Energy above the bulk and mean nearest-neighbour distance of sheets that contain iodine

Entries: 11 sheets that contain iodine. For each, energy above the bulk and mean nearest-neighbour distance as calculated with MACE-MPA-0+D3(BJ) (MACE 0.3.16).

| crystal | form | energy above the bulk (J/m²) | mean nearest-neighbour distance (Å) |
|---|---|---|---|
| HgI2 | 3 layers | 0.202 | 2.8470 |
| BiI3 | 2 layers | 0.209 | 3.0895 |
| BiSbI6 | 3 layers | 0.211 | 3.0424 |
| CdGeI4 | 3 layers | 0.214 | 2.9949 |
| CdI2 | 3 layers | 0.234 | 3.0040 |
| AgI | 2 layers | 0.264 | 2.9036 |
| InAgI4 | 2 layers | 0.264 | 2.9304 |
| LiAuI4 | single layer | 0.264 | 2.7058 |
| ZrTiI2N2 | single layer | 0.299 | 2.3438 |
| NiI2 | 4 layers | 0.336 | 2.7025 |
| Sb2SeSI2 | single layer | 0.487 | 2.7546 |

Sb2SeSI2 has the highest energy above the bulk in the table, 0.487 J/m². HgI2 has the lowest, 0.202 J/m². In most rows a larger mean nearest-neighbour distance goes with a lower energy above the bulk. CdI2 and HgI2 go against the trend. Mean nearest-neighbour distance: 3.0040 Å and 2.8470 Å. Energy above the bulk: 0.234 J/m² and 0.202 J/m², so the energy above the bulk of CdI2 is higher. Sb2SeSI2 against ZrTiI2N2 is a further case. The mean nearest-neighbour distance of Sb2SeSI2 is larger (2.7546 Å against 2.3438 Å), while its energy above the bulk, at 0.487 J/m², is higher than the 0.299 J/m² found for ZrTiI2N2.